This screening covers 15 films with (001) faces that contain oxygen. For each crystal, the electron affinity and minimum direct gap were computed at the HSE06 level using VASP. The geometries used here come from an earlier relaxation with PBEsol.

| crystal | crystal structure | film | electron affinity (eV) | minimum direct gap (eV) |
|---|---|---|---|---|
| Ge3Sn3Se4O8(001) | – | 8 Å, Se at the surface | 5.1 | 1.044 |
| LaTaO4(001) | P2_1/c | 11.5 Å | 1.3 | 5.476 |
| LiGaO2(001) | I4_1/amd | 4.3 Å | 4.3 | 2.960 |
| HfTiO4(001) | C2/m | 12.9 Å | 3.0 | 4.958 |
| TiO2(001) | rutile | 7.4 Å | 3.5 | 3.209 |
| ZrGeO4(001) | I4_1/a | 10.5 Å | 3.0 | 5.717 |
| Al2Si2O7(001) | – | 9 Å, Al at the surface | 1.7 | 6.593 |
| ZrTiO4(001) | P2/c | 7.6 Å | 3.1 | 3.973 |
| TiGe2O6(001) | C2/c | 10.5 Å | 4.1 | 4.406 |
| SiGeN2O(001) | P2_1 | 19.2 Å | 3.1 | 4.527 |
| TiGeO4(001) | P2_1/c | 7.4 Å | 4.1 | 3.616 |
| Zn3W3S4O8(001) | – | 7 Å, S at the surface | 4.7 | 2.785 |
| Ge2SnO6(001) | C2/c | 8.0 Å | 5.7 | 2.626 |
| BiAsO4(001) | I4_1/a | 11.6 Å | 4.3 | 4.093 |
| Ta2O5(001) | C2/c | 13.4 Å | 5.5 | 4.171 |

The minimum direct gap of Al2Si2O7(001) is the largest in this set, at 6.593 eV. At the other end, Ge3Sn3Se4O8(001) has a minimum direct gap of 1.044 eV. The electron affinity generally decreases with increasing minimum direct gap. This holds for most, though not necessarily all, of the crystals. Ta2O5(001) and TiO2(001) run against this trend. Ta2O5(001) has the larger minimum direct gap (4.171 eV against 3.209 eV). Yet its electron affinity is larger, at 5.5 eV against 3.5 eV. TiGe2O6(001) and ZrTiO4(001) likewise depart from the tendency. Of the two, TiGe2O6(001) has the larger minimum direct gap (4.406 eV against 3.973 eV). Its electron affinity (4.1 eV) is still larger than that of ZrTiO4(001) (3.1 eV).